**Results for crystals of space group P-4m2 that contain phosphorus: minimum optical phonon frequency, minimum direct gap, maximum zone-centre phonon frequency without LO shift and lattice parameter a**

The table lists the minimum optical phonon frequency, minimum direct gap, maximum zone-centre phonon frequency without LO shift and lattice parameter a of 16 crystals of space group P-4m2 that contain phosphorus, calculated with r2SCAN in the unnamed plane-wave code.

```
crystal     min. optical phonon at Γ (cm⁻¹)  minimum direct gap (eV)  max. phonon at Γ, no LO shift (cm⁻¹)  a (Å)
InBP2                                128.94                    0.701                                644.90  3.583
GaInP2                                85.54                    1.359                                345.39  4.003
Ga4P3N                                89.59                    0.906                                482.13  3.704
Ga3CuP2Se2                            60.52                    0.849                                372.81  3.884
Ga3CuP2S2                             75.10                    1.067                                391.00  3.804
Al2Ga2As3P                            76.47                    1.609                                427.10  3.978
ZrTiCo2P2                            165.35                    1.625                                391.20  3.926
In3AsP2                               43.57                    0.676                                326.22  4.226
GaBP2                                180.00                    0.991                                681.58  3.490
Ga3AsP2                               63.43                    1.750                                380.48  3.905
Al2GaInP4                             74.42                    1.996                                461.93  3.940
GaAlP2                               131.11                    1.981                                438.49  3.867
Al3AsP2                               77.29                    1.817                                473.45  3.921
Ga3CuP2Te2                            51.27                    0.577                                347.94  4.028
ZnSnP2                                84.92                    0.928                                336.39  4.003
AlGaIn2P4                             65.64                    1.744                                430.00  4.011
```

The lattice parameter a ranges from 3.490 Å for GaBP2 to 4.226 Å for In3AsP2. The lattice parameter a mostly decreases as the maximum zone-centre phonon frequency without LO shift increases, with some exceptions. One exception is Al2GaInP4 compared with Ga3CuP2S2. Its maximum zone-centre phonon frequency without LO shift of 461.93 cm⁻¹ exceeds the 391.00 cm⁻¹ of Ga3CuP2S2, while its lattice parameter a of 3.940 Å is larger than the 3.804 Å of Ga3CuP2S2. Moving down the group in Ga3CuP2S2 3.804 Å, Ga3CuP2Se2 3.884 Å, Ga3CuP2Te2 4.028 Å, the lattice parameter a grows steadily.